For 9 crystals that contain arsenic, the table gives the band gaps as evGW0@r2SCAN calculations in VASP 6.6.1 yield them. The structures we use had previously been relaxed with a different method, r2SCAN. Unlike the other columns, the mean atomic mass needs no calculation, since the formula fixes it.

```
crystal           mean atomic mass (u)  band gap (eV)
GaIn6As7 (R3)                     91.6           0.40
Ga2AsP (Cm)                       61.3           2.13
Ga3SbAsP (Cm)                     72.8           1.44
Sc2In2As3F3 (C2)                  60.1           0.92
In6SbAsP4 (C222)                  84.1           0.67
Zn2Si2As3P (C2)                   55.3           1.74
GaIn2AsP2 (Cm)                    72.7           1.26
Al3As2P (I-4m2)                   43.6           2.24
B2AsP (Cm)                        31.9           1.71
```

The mean atomic mass and the band gap mostly move in opposite directions in this table. One exception involves Ga2AsP and B2AsP. Although Ga2AsP has the higher mean atomic mass, with 61.3 u against 31.9 u, its band gap of 2.13 eV is larger than that of B2AsP, 1.71 eV. Of the crystals in the table, 4 contain indium. Their mean band gap is 0.81 eV, against 1.85 eV for the remainder.